The table below lists Young's modulus, Poisson's ratio and transverse speed of sound for 17 crystals of four elements. All values were calculated with MACE-MPA-0 in MACE 0.3.16.

<table>
<tr><th>crystal</th><th>structure</th><th>Young's modulus (GPa)</th><th>Poisson's ratio</th><th>transverse speed of sound (km/s)</th></tr>
<tr><td>Mg2In2HgSn</td><td>Pm</td><td>18</td><td>0.4208</td><td>0.97</td></tr>
<tr><td>RbPb2AsBr2</td><td>P-6m2</td><td>28</td><td>0.3014</td><td>1.38</td></tr>
<tr><td>CaZn2SbAs</td><td>P3m1</td><td>55</td><td>0.3113</td><td>2.02</td></tr>
<tr><td>GaIn5As5N</td><td>Cm</td><td>60</td><td>0.3222</td><td>2.04</td></tr>
<tr><td>MgZn2HgO4</td><td>Pm</td><td>81</td><td>0.3672</td><td>2.16</td></tr>
<tr><td>Zr2TeSO2</td><td>P2_1</td><td>89</td><td>0.3686</td><td>2.30</td></tr>
<tr><td>Zn3Be3Te4Se2</td><td>P1</td><td>76</td><td>0.2849</td><td>2.40</td></tr>
<tr><td>GaCuSn2O6</td><td>R3</td><td>137</td><td>0.3480</td><td>2.77</td></tr>
<tr><td>AlInCu2O4</td><td>R-3m</td><td>119</td><td>0.3479</td><td>2.80</td></tr>
<tr><td>Ca2TiSnO6</td><td>Pmm2</td><td>94</td><td>0.3450</td><td>2.85</td></tr>
<tr><td>Ba2SnPbO6</td><td>Fm-3m</td><td>170</td><td>0.2636</td><td>3.01</td></tr>
<tr><td>Ba2TaAsO6</td><td>P4/mmm</td><td>165</td><td>0.2654</td><td>3.03</td></tr>
<tr><td>NaLiTa2O6</td><td>Pmm2</td><td>182</td><td>0.2912</td><td>3.33</td></tr>
<tr><td>ZrSiN2O</td><td>Cm</td><td>128</td><td>0.2550</td><td>3.72</td></tr>
<tr><td>La2AlNiO6</td><td>P4/mmm</td><td>257</td><td>0.2649</td><td>3.90</td></tr>
<tr><td>Zr4HfCN4</td><td>R-3m</td><td>374</td><td>0.2620</td><td>4.23</td></tr>
<tr><td>K2TaAsO6</td><td>Fm-3m</td><td>293</td><td>0.1961</td><td>4.51</td></tr>
</table>

- Sorting by transverse speed of sound roughly sorts by Young's modulus too. A higher transverse speed of sound mostly means a higher Young's modulus.
- Compare ZrSiN2O and Ba2SnPbO6. Transverse speed of sound: 3.72 km/s and 3.01 km/s. Young's modulus: 128 GPa and 170 GPa. So ZrSiN2O has the higher transverse speed of sound but the lower Young's modulus.
- Compare also Ca2TiSnO6 with GaCuSn2O6. The transverse speed of sound is higher for Ca2TiSnO6 (2.85 km/s) than for GaCuSn2O6 (2.77 km/s). The Young's modulus does not follow. It is lower for Ca2TiSnO6 (94 GPa) than for GaCuSn2O6 (137 GPa).
- The transverse speed of sound of K2TaAsO6 is the highest in the set (4.51 km/s). The transverse speed of sound of Mg2In2HgSn is the lowest (0.97 km/s).
- For crystals that contain indium (3 of them), the average transverse speed of sound is 1.94 km/s. For the others it is 2.97 km/s.